The table lists the mean nearest-neighbour distance, ionisation energy, electron affinity and band gap of 12 films that contain calcium, calculated at the HSE06 level with the unnamed plane-wave code.

| crystal | crystal structure | film | mean nearest-neighbour distance (Å) | ionisation energy (eV) | electron affinity (eV) | band gap (eV) |
|---|---|---|---|---|---|---|
| Ca2PtO4(100) | Pbam | 14.3 Å | 2.0892 | 5.2 | 3.596 | 1.606 |
| Ca2SnO4(100) | Pbam | 14.3 Å | 2.1258 | 6.6 | 3.493 | 3.069 |
| Ca2SF2(11-20) | P-3m1 | 9.7 Å | 2.3855 | 5.2 | 1.290 | 3.929 |
| CaO2(010) | C2/c | 3.5 Å | 1.7194 | 6.2 | 1.648 | 4.561 |
| Ca2PN3(001) | Cmce | 5.6 Å | 1.8550 | 4.6 | 1.506 | 3.142 |
| Ca2Ge3O8(110) | C2/m | 10.3 Å | 1.8698 | 7.7 | 2.856 | 4.830 |
| SrCa4O5(010) | C2/m | 6.8 Å | 2.2404 | 4.4 | 1.104 | 3.273 |
| CaCu2S2(11-20) | P-3m1 | 7.7 Å | 2.3961 | 4.6 | 2.370 | 2.240 |
| CaF2(311) | fluorite | 16.3 Å | 2.2725 | 8.8 | 1.202 | 7.608 |
| CaSnO3(10-11) | R-3 | 4.5 Å | 2.1050 | 5.5 | 1.628 | 3.871 |
| CaWO4(101) | I4_1/a | 14.2 Å | 1.8753 | 7.3 | 1.350 | 5.919 |
| CaMoO4(101) | I4_1/a | 9.5 Å | 1.8525 | 7.2 | 1.862 | 5.381 |

Crystals with a higher ionisation energy tend to have a larger band gap. This tendency is not without exceptions. Although Ca2PtO4(100) has the higher ionisation energy (5.2 eV against 4.4 eV for SrCa4O5(010)), its band gap of 1.606 eV is smaller than that of SrCa4O5(010), 3.273 eV. Likewise, Ca2SnO4(100) does not follow the trend when compared with Ca2SF2(11-20): its ionisation energy is higher (6.6 eV against 5.2 eV), whereas its band gap, at 3.069 eV, is smaller than the 3.929 eV of Ca2SF2(11-20). The highest ionisation energy in the table, 8.8 eV, belongs to CaF2(311), and the lowest, 4.4 eV, to SrCa4O5(010).